**Layer spacing, work function and mean nearest-neighbour distance for a set of sheets that contain tellurium**

For 11 sheets that contain tellurium, layer spacing, work function and mean nearest-neighbour distance were calculated with LDA using CP2K. The results are given below.

\begin{tabular}{lrrrr}
\hline
crystal & form & layer spacing (Å) & work function (eV) & mean nearest-neighbour distance (Å) \\
\hline
Ti2Te2C & 3 layers & 6.4466 & 4.6 & 2.3460 \\
MnFeTe2 & 2 layers & 6.4757 & 4.5 & 2.5410 \\
Ni2SbTe2 & 3 layers & 7.7337 & 4.8 & 2.5511 \\
TiTeSe & turned 180°, Se over Te & 6.9040 & 5.1 & 2.5803 \\
CrTe2 & 3 layers & 6.0316 & 5.3 & 2.6494 \\
VTe2 & turned 180°, Te over Te & 7.4315 & 5.3 & 2.6709 \\
MoTe2 & 2 layers & 6.9397 & 4.7 & 2.7068 \\
ZrTiTe4 & 2 layers & 6.5382 & 5.1 & 2.7705 \\
In2GeTe4 & 2 layers & 13.2927 & 5.3 & 2.8711 \\
LaYTe6 & 2 layers & 12.8600 & 5.2 & 3.1168 \\
LaTe3 & 2 layers & 13.0392 & 5.4 & 3.1619 \\
\hline
\end{tabular}

The largest work function in the table belongs to LaTe3 (5.4 eV), the smallest to MnFeTe2 (4.5 eV). Crystals with a larger work function tend to have a larger mean nearest-neighbour distance as well. CrTe2 and ZrTiTe4 do not follow this tendency. CrTe2 has the larger work function (5.3 eV against 5.1 eV), but its mean nearest-neighbour distance is smaller (2.6494 Å against 2.7705 Å). Likewise, TiTeSe has a larger work function than MoTe2 (5.1 eV against 4.7 eV) and yet a mean nearest-neighbour distance that is smaller (2.5803 Å against 2.7068 Å).